### Effective electron mass and band gap of crystals that contain tin

This table covers 13 crystals that contain tin. Their effective electron mass and band gap were calculated with LDA using VASP. Structural relaxation preceded these calculations and was done with PBE. The mean atomic mass is not a calculated result. It follows from the chemical formula.

| crystal | mean atomic mass (u) | electron mass (mₑ) | band gap (eV) |
|---|---|---|---|
| Si3SnO8 (Immm) | 28 | 0.3 | 3.2 |
| Si3SnO8 (Fmm2) | 28 | 0.9 | 3.2 |
| Si2SnO6 (C222) | 30 | 0.6 | 3.0 |
| SnSiO4 (P6_3) | 35 | 0.6 | 2.8 |
| Sr2ZrSnO6 (P4/mbm) | 48 | 0.4 | 2.6 |
| SiGeSnO6 (P2) | 35 | 0.5 | 2.6 |
| Sr4ZrSn3O12 (P4/m) | 49 | 0.4 | 2.6 |
| WSnO5 (I4mm) | 55 | 1.0 | 1.9 |
| SnO2 (Pbcn) | 50 | 0.2 | 1.0 |
| Si4SnC5 (Imm2) | 29 | 0.3 | 0.9 |
| Cs2SnI3Cl3 (Fmm2) | 97 | 0.4 | 0.7 |
| Ge2SnN4 (Cc) | 46 | 0.1 | 0.6 |
| Cs2SnI3Br3 (Fmm2) | 112 | 0.3 | 0.4 |

The mean atomic mass and the band gap mostly move in opposite directions in this table. Against the trend, Sr2ZrSnO6 combines a higher mean atomic mass than Si4SnC5 (48 u versus 29 u) with a larger band gap (2.6 eV versus 0.9 eV). A further exception is WSnO5: its mean atomic mass of 55 u is higher than the 46 u of Ge2SnN4, yet its band gap of 1.9 eV is larger than that of Ge2SnN4 (0.6 eV). The 9 crystals that contain oxygen have a mean band gap of 2.5 eV. The others average 0.7 eV.